### Table of substitution energy, distance to the site's neighbours and change in volume per atom for point defects in crystals that contain ruthenium

The table below covers 7 point defects in crystals that contain ruthenium. For each one it gives the substitution energy, distance to the site's neighbours and change in volume per atom as I computed them with PET-OMat-S in UPET.

<table>
<tr><th>crystal</th><th>crystal structure</th><th>defect</th><th>substitution energy (eV)</th><th>mean distance to neighbours (Å)</th><th>change in volume (%)</th></tr>
<tr><td>AlRu</td><td>CsCl type</td><td>Ti-doped, cell of 32 atoms</td><td>−0.05</td><td>2.74</td><td>1.2</td></tr>
<tr><td>CoNi2RuSi8</td><td>Cmmm</td><td>Cu-doped, cell of 24 atoms</td><td>1.34</td><td>2.41</td><td>0.9</td></tr>
<tr><td>Ru4Si3Ge</td><td>R3</td><td>Ir-doped, cell of 32 atoms</td><td>−0.03</td><td>2.75</td><td>0.3</td></tr>
<tr><td>Ti2RuRe</td><td>Heusler</td><td>Cr-doped, cell of 32 atoms</td><td>0.91</td><td>2.70</td><td>−0.2</td></tr>
<tr><td>Al4CuRu</td><td>I422</td><td>Si-doped, cell of 24 atoms</td><td>0.30</td><td>2.96</td><td>−0.5</td></tr>
<tr><td>RuB2</td><td>Pmmn</td><td>C-doped, cell of 24 atoms</td><td>1.76</td><td>1.76</td><td>−0.5</td></tr>
<tr><td>TaRuSb</td><td>half-Heusler</td><td>Mn-doped, cell of 24 atoms</td><td>0.52</td><td>2.61</td><td>−1.0</td></tr>
</table>

Si-doped Al4CuRu has the largest distance to the site's neighbours in the table at 2.96 Å, and C-doped RuB2 has the smallest distance to the site's neighbours at 1.76 Å. In general, the distance to the site's neighbours goes down as the substitution energy goes up. Where the substitution energy is higher, the distance to the site's neighbours tends to be smaller. One case that doesn't fit is Si-doped Al4CuRu compared with Ti-doped AlRu. The substitution energy of Si-doped Al4CuRu is 0.30 eV and that of Ti-doped AlRu is −0.05 eV, but the distance to the site's neighbours of Si-doped Al4CuRu (2.96 Å) is larger than the 2.74 Å of Ti-doped AlRu.